## Comparison of effective hole mass and mean nearest-neighbour distance across crystals of space group P-43m

The table below lists the effective hole mass and mean nearest-neighbour distance of 17 crystals of space group P-43m, as calculated with r2SCAN in the unnamed code.

\begin{tabular}{lrr}
\hline
crystal & hole mass (mₑ) & mean nearest-neighbour distance (Å) \\
\hline
AlB3P4 & 0.28 & 2.059 \\
KLi7O4 & 3.16 & 2.066 \\
Ag4SO & 0.53 & 2.111 \\
ZrSn3C4 & 0.73 & 2.192 \\
Cd4H5F3 & 0.49 & 2.232 \\
ZnBe3Se4 & 0.38 & 2.276 \\
Si5Sn3 & 0.16 & 2.476 \\
Zr3TiNi4Ge4 & 0.60 & 2.492 \\
Al4SbAs3 & 0.24 & 2.499 \\
Ti4Pd3PtGe4 & 0.73 & 2.563 \\
Ti4PdPt3Ge4 & 0.65 & 2.566 \\
Mg3CdSe4 & 0.49 & 2.585 \\
MgCd3Se4 & 0.33 & 2.607 \\
Y3ZnTlP4 & 0.81 & 2.631 \\
VAg3Te4 & 0.47 & 2.654 \\
NaSrIn3P4 & 0.28 & 2.656 \\
MnCd3Te4 & 0.21 & 2.781 \\
\hline
\end{tabular}

When the effective hole mass is compared with the mean nearest-neighbour distance, no consistent pattern is found for these crystals. The mean nearest-neighbour distance ranges from 2.059 Å for AlB3P4 to 2.781 Å for MnCd3Te4.